Calculations with PET-MAD-S 1.6+D3(BJ) in UPET 0.3.1 gave the minimum optical phonon frequency and volume per atom listed here. The table holds 9 crystals of space group Cmmm.

| crystal | min. optical phonon at Γ (cm⁻¹) | volume per atom (Å³) |
|---|---|---|
| MgZnH2F2 | 90 | 10.37 |
| Cs2Ca2BrCl5 | -52 | 31.91 |
| HfSnO4 | 114 | 12.25 |
| Sc3AlN4 | 197 | 10.44 |
| KAl2AgF8 | -110 | 12.34 |
| GeSnO4 | 132 | 10.61 |
| Sc3InN4 | 153 | 11.51 |
| Rb2Ca2BrCl5 | -74 | 31.34 |
| K2Ca2BrCl5 | -74 | 31.22 |

The highest minimum optical phonon frequency in the table belongs to Sc3AlN4. The lowest belongs to KAl2AgF8. As a rule, a higher minimum optical phonon frequency comes with a smaller volume per atom. The rule is not strict. The tendency does not hold for Cs2Ca2BrCl5 and KAl2AgF8. The minimum optical phonon frequency is -52 cm⁻¹ for Cs2Ca2BrCl5 and -110 cm⁻¹ for KAl2AgF8. The volume per atom is 31.91 Å³ for Cs2Ca2BrCl5 and 12.34 Å³ for KAl2AgF8, so larger for Cs2Ca2BrCl5. For the 3 crystals that contain calcium, the mean minimum optical phonon frequency comes to -67 cm⁻¹. For all other crystals, it comes to 96 cm⁻¹. The table lists phonon frequencies. Negative numbers here mark imaginary frequencies. These show that the structure is unstable in this form. These calculations do not show whether all of these crystals can be made. Some exist only on paper.